# Crystals of space group Fmm2, density and mean nearest-neighbour distance

8 crystals of space group Fmm2, density and mean nearest-neighbour distance. All values calculated with AM05 in SIESTA 5.4.2.

```
crystal       density (g/cm³)  mean nearest-neighbour distance (Å)
Y2Zr3Hf2Ti               7.64                                3.079
Ti3TaZn2Si2              7.30                                2.709
TiTa3Zn2Si2             10.78                                2.736
Y2ZrHf2Ti3               7.27                                2.957
ZrSi3O8                  2.02                                1.653
CdCu2SnTe2S2             5.59                                2.432
Al3InCu2                 5.70                                2.564
Ba3Ti2O7                 6.01                                2.126
```

Mean nearest-neighbour distance: maximum 3.079 Å (Y2Zr3Hf2Ti), minimum 1.653 Å (ZrSi3O8). In most cases, the higher the density, the larger the mean nearest-neighbour distance. The tendency does not hold for Ti3TaZn2Si2 and Y2ZrHf2Ti3. Although the density of Ti3TaZn2Si2 (7.30 g/cm³) is higher than that of Y2ZrHf2Ti3 (7.27 g/cm³), its mean nearest-neighbour distance (2.709 Å) is smaller than that of Y2ZrHf2Ti3 (2.957 Å).